**Exercise: density and volume per atom of crystals that contain indium**

This exercise uses calculated data for 7 crystals that contain indium. The table gives density and volume per atom, obtained with LDA in VASP 6.6.1. The mean atomic mass is not a calculated result. It follows directly from the chemical formula.

```
crystal        structure  density (g/cm³)  mean atomic mass (u)  volume per atom (Å³)
AlGa2InSb4          Ima2              5.4                    96                 29.46
GaIn4CuO8          F-43m              6.9                    51                 12.34
In2Sn       antifluorite              6.6                   116                 29.06
GaIn2P3               Cc              4.7                    65                 22.94
In2Cu2Se3S            C2              5.8                    78                 22.57
InBiSO2             I4mm              8.1                    78                 16.00
GaIn5As6              Pm              5.7                    91                 26.56
```

The volume per atom ranges from 12.34 Å³ for GaIn4CuO8 to 29.46 Å³ for AlGa2InSb4. So AlGa2InSb4 has the largest value, and GaIn4CuO8 has the smallest. The volume per atom and the mean atomic mass go roughly hand in hand here. A larger volume per atom generally comes with a higher mean atomic mass. GaIn2P3 and InBiSO2 run against this tendency. Although GaIn2P3 has the larger volume per atom (22.94 Å³, compared with 16.00 Å³ for InBiSO2), its mean atomic mass of 65 u is lower than the 78 u of InBiSO2.